**Computed mean nearest-neighbour distance, Young's modulus, density and longitudinal speed of sound of crystals that contain gallium**

Below are the mean nearest-neighbour distance, Young's modulus, density and longitudinal speed of sound of 16 crystals that contain gallium, all calculated with r2SCAN using the unnamed code.

| crystal | structure | mean nearest-neighbour distance (Å) | Young's modulus (GPa) | density (g/cm³) | longitudinal speed of sound (km/s) |
|---|---|---|---|---|---|
| TiGa2Ag | I-4m2 | 2.73 | 117.78 | 7.540 | 4.737 |
| GaIn2Sb3 | Imm2 | 2.72 | 64.42 | 5.577 | 3.784 |
| GaIn5SbAs5 | P3m1 | 2.62 | 70.11 | 5.508 | 4.076 |
| MgGa2Te3Se | P1 | 2.55 | 44.47 | 4.804 | 3.377 |
| GaIr | Pnma | 2.52 | 121.73 | 14.408 | 3.846 |
| GaCd3C | Pm-3m | 2.50 | 37.77 | 7.089 | 3.460 |
| Ga3InAs4 | P3m1 | 2.48 | 100.62 | 5.360 | 4.743 |
| GaAg2BTe4 | I-4 | 2.46 | 54.61 | 6.099 | 3.632 |
| Al3GaCo4 | Im-3m | 2.45 | 312.41 | 7.091 | 7.206 |
| Ga6SbAs2P3 | C2 | 2.41 | 121.46 | 4.844 | 5.394 |
| AlGaIn2P4 | Pm | 2.41 | 107.13 | 4.077 | 5.732 |
| Ga3AlN4 | R-3m | 2.08 | 425.41 | 6.670 | 8.528 |
| GaAlN2 | P4/mmm | 2.07 | 465.16 | 5.861 | 9.410 |
| GaIn3N4 | P-43m | 2.04 | 171.55 | 6.754 | 5.947 |
| Al5GaP3N3 | P3m1 | 2.03 | 171.95 | 3.140 | 8.234 |
| Ga3InO6 | R3 | 1.95 | 234.92 | 6.740 | 7.006 |

The Young's modulus and the longitudinal speed of sound tend to move together in this set: crystals with a higher Young's modulus usually have a higher longitudinal speed of sound. The tendency does not hold for GaIr and Ga3InAs4. With 121.73 GPa against 100.62 GPa, GaIr has the higher Young's modulus, but its longitudinal speed of sound, 3.846 km/s, is lower than that of Ga3InAs4, 4.743 km/s. The highest Young's modulus in the table belongs to GaAlN2 (465.16 GPa), the lowest to GaCd3C (37.77 GPa).